Distance to the site's neighbours and change in volume per atom in a set of boron-doped crystals that contain oxygen

The table below lists distance to the site's neighbours and change in volume per atom for 9 boron-doped crystals that contain oxygen, calculated with PET-OMat-S in UPET.

```
crystal    crystal structure                     defect  mean distance to neighbours (Å)  change in volume (%)
Si3Se2O4                  C2  B-doped, cell of 27 atoms                            1.419                  −2.5
LiTaO3                   R3c  B-doped, cell of 40 atoms                            2.178                  −1.8
ZnSiO3                   R32  B-doped, cell of 40 atoms                            2.110                   2.1
Hf2SiSnO8              I-4m2  B-doped, cell of 48 atoms                            1.506                  −0.8
Sc2Ge2O7                C2/m  B-doped, cell of 33 atoms                            1.513                  −3.9
MnGeO3                   R-3  B-doped, cell of 40 atoms                            2.184                  −0.9
CO2                   P3_121  B-doped, cell of 54 atoms                            1.466                   1.1
MgCdC2O6                 R-3  B-doped, cell of 40 atoms                            1.382                   0.7
SiO2                  P3_221  B-doped, cell of 27 atoms                            1.473                  −3.5
```

Sorting by change in volume per atom does not bring the distances to the site's neighbours into any recognisable order. The largest change in volume per atom in the table belongs to B-doped ZnSiO3 (2.1 %), the smallest to B-doped Sc2Ge2O7 (−3.9 %).